# Results for crystals of space group P3m1: elastic constant C13 and volume per atom

Listed below are 9 crystals of space group P3m1 with their elastic constant C13 and volume per atom, as obtained from PET-OMat-S calculations in UPET 0.3.1.

```
crystal     C13 (GPa)  volume per atom (Å³)
NbCrN2         160.86                 12.04
Hf3Al2W3C4     149.88                 13.57
TiWC           134.92                 12.66
Ti3Ta5C4       113.26                 13.51
MgMnO2          83.58                 13.25
ScAgS2          53.10                 21.14
MnCdTeSe        44.18                 24.39
VPbAsN          39.16                 19.03
Cd4TeSeS2       31.04                 29.49
```

Crystals with a higher elastic constant C13 tend to have a smaller volume per atom. One deviation is found for Hf3Al2W3C4 and MgMnO2. The elastic constant C13 is 149.88 GPa for Hf3Al2W3C4 and 83.58 GPa for MgMnO2, while the volume per atom is 13.57 Å³ and 13.25 Å³, so the volume per atom of Hf3Al2W3C4 is larger despite its higher elastic constant C13.

At the upper end of the range of elastic constant C13 lies NbCrN2 with 160.86 GPa. At the lower end lies Cd4TeSeS2 with 31.04 GPa. The 3 crystals that contain carbon have a mean elastic constant C13 of 132.69 GPa, the remaining ones a mean of 68.65 GPa.